Listed here are 18 crystals of space group R-3m that contain tellurium with their lattice parameter a and density, as calculated with PBE in Quantum ESPRESSO 7.5.

```
crystal      a (Å)  density (g/cm³)
Hg4Te3Se    4.2728              9.4
CoPtTe2     3.6366              9.3
Bi4Te3      4.5050              8.1
Pb2TeSe     4.5149              7.9
Pb4Te3Se    4.5770              7.9
Pb2TeS      4.4378              7.7
Pb5TeS4     4.3213              7.5
SnPbTe2     4.5802              7.1
MnCuTe2     3.9642              7.0
GeBi2Te2S2  4.1265              6.9
MnCdTe2     4.1725              6.6
GeSb2Te4    4.3216              6.5
AlCuTe2     4.0145              6.3
In2PTe      4.1334              6.3
Sn2TeSe     4.4038              6.1
AlInTe2     4.1632              5.7
Sr2TeO      4.1432              5.0
MgTe2       4.5658              4.6
```

- I find the largest lattice parameter a for SnPbTe2 and the smallest for CoPtTe2, at 4.5802 Å and 3.6366 Å respectively.
- The lattice parameter a does not follow the density in any clear way here.
- A mean lattice parameter a of 4.4862 Å for the 5 crystals that contain lead stands against a mean of 4.1864 Å for all others.

Densities from PBE are usually slightly too low, since its volumes are usually slightly larger than measured.